### Effective electron mass and mean nearest-neighbour distance of crystals with the zinc-blende structure: calculated values

For 10 crystals with the zinc-blende structure, I calculated the effective electron mass and mean nearest-neighbour distance with r2SCAN+D3(BJ) in GPAW. The results are in the table below.

| crystal | electron mass (mₑ) | mean nearest-neighbour distance (Å) |
|---|---|---|
| PbTe | 0.467 | 3.1349 |
| BN | 0.375 | 1.5591 |
| AlN | 0.374 | 1.8898 |
| BeS | 0.362 | 2.1018 |
| BP | 0.303 | 1.9575 |
| GaP | 0.301 | 2.3626 |
| CuCl | 0.275 | 2.3098 |
| CuBr | 0.187 | 2.4385 |
| CuI | 0.184 | 2.5986 |
| GaN | 0.169 | 1.9610 |

The largest effective electron mass belongs to PbTe (0.467 mₑ), and the smallest effective electron mass to GaN (0.169 mₑ). In this table, the effective electron mass and the mean nearest-neighbour distance do not appear to be related in any clear way.